For 7 crystals of 5 elements, the effective electron mass, Young's modulus and formation energy were calculated with LDA. The calculations were done in CP2K 2026.2. The table shows the results.

| crystal | electron mass (mₑ) | Young's modulus (GPa) | formation energy (eV/atom) |
|---|---|---|---|
| GaCd2AgSe2S2 (Fmm2) | 0.1 | 52.24 | −0.5472 |
| CsRbAgSbCl6 (F-43m) | 0.3 | 34.42 | −1.4609 |
| Al2In2SbAsP2 (Pmm2) | 0.1 | 88.71 | −0.2965 |
| RbKAlAgF6 (F-43m) | 0.6 | 48.83 | −2.9640 |
| AlGaIn4As2P4 (C222) | 0.1 | 92.17 | −0.2892 |
| ZnCuAgGeS4 (I-4) | 0.1 | 80.49 | −0.5251 |
| Mg2Cd2Te2SeS (Pmm2) | 0.1 | 41.28 | −0.7404 |

Among these crystals, the Young's modulus is highest for AlGaIn4As2P4, with 92.17 GPa. It is lowest for CsRbAgSbCl6, with 34.42 GPa. The columns for Young's modulus and formation energy show a trend. The formation energy mostly increases as the Young's modulus increases.

Comparing RbKAlAgF6 and CsRbAgSbCl6 shows an exception. The Young's modulus is higher for RbKAlAgF6 (48.83 GPa) than for CsRbAgSbCl6 (34.42 GPa). The formation energy, however, is lower for RbKAlAgF6 (−2.9640 eV/atom) than for CsRbAgSbCl6 (−1.4609 eV/atom). The 3 crystals that contain aluminium have a mean Young's modulus of 76.57 GPa. The other crystals have a mean Young's modulus of 52.11 GPa.